Listed here are mean nearest-neighbour distance and surface energy for 12 films with (010) faces. They were obtained from calculations with MACE at the MACE-MPA-0 level.

```
crystal        crystal structure    film  mean nearest-neighbour distance (Å)  surface energy (J/m²)
Cu2PdSn(010)              P2_1/m   4.4 Å                                2.613                    0.8
Pd5PtGe3(010)               Amm2  17.3 Å                                2.520                    1.2
Pt3Ge(010)                  C2/m   7.8 Å                                2.485                    1.6
PdPtSi2(010)              Pmc2_1  12.1 Å                                2.414                    1.7
AlInP2(010)                   Cm   4.0 Å                                2.355                    0.6
ZrTi5N6(010)                C2/m   9.2 Å                                2.061                    2.6
ZrHfO4(010)                   Pc   5.3 Å                                2.022                    0.8
Au2O3(010)                  Fdd2   6.4 Å                                1.993                    1.0
Si2GeC(010)                   Cm   3.4 Å                                1.951                    0.8
InAlN2(010)               Pmc2_1   5.8 Å                                1.939                    1.4
TiO2(010)                   Pnma   3.8 Å                                1.834                    0.3
YNiC2(010)                  Amm2   4.5 Å                                1.772                    2.0
```

The mean nearest-neighbour distance and the surface energy show no consistent trend with respect to each other here. Of the crystals listed, Cu2PdSn(010) has the largest mean nearest-neighbour distance, at 2.613 Å, and YNiC2(010) the smallest, at 1.772 Å.